## Calculated minimum direct gaps of crystals of three elements

Below are the minimum direct gaps of 10 crystals of three elements. These were computed, not measured. We used vdW-DF2 as run in SIESTA. A prior relaxation with r2SCAN supplied the crystal structures. The mean atomic mass came from the formula alone, not from the calculations.

\begin{tabular}{lrr}
\hline
crystal & minimum direct gap (eV) & mean atomic mass (u) \\
\hline
Sc2GeTe (I-42d) & 0.5 & 72.54 \\
Al4GaSb5 (Imm2) & 1.1 & 78.65 \\
Al3In5N8 (P1) & 1.1 & 47.94 \\
Mg2TeS (R-3m) & 1.3 & 52.07 \\
TaVO5 (P2\_1/m) & 1.8 & 44.56 \\
LaNbO4 (P-4m2) & 2.1 & 49.30 \\
LaSO (Cmce) & 2.1 & 62.32 \\
Ca2TeS (R-3m) & 2.4 & 59.95 \\
Sr2TeS (R-3m) & 2.5 & 83.72 \\
LaLuO3 (C2/m) & 4.0 & 72.38 \\
\hline
\end{tabular}

We looked for a link between minimum direct gap and mean atomic mass. The table showed none that was clear.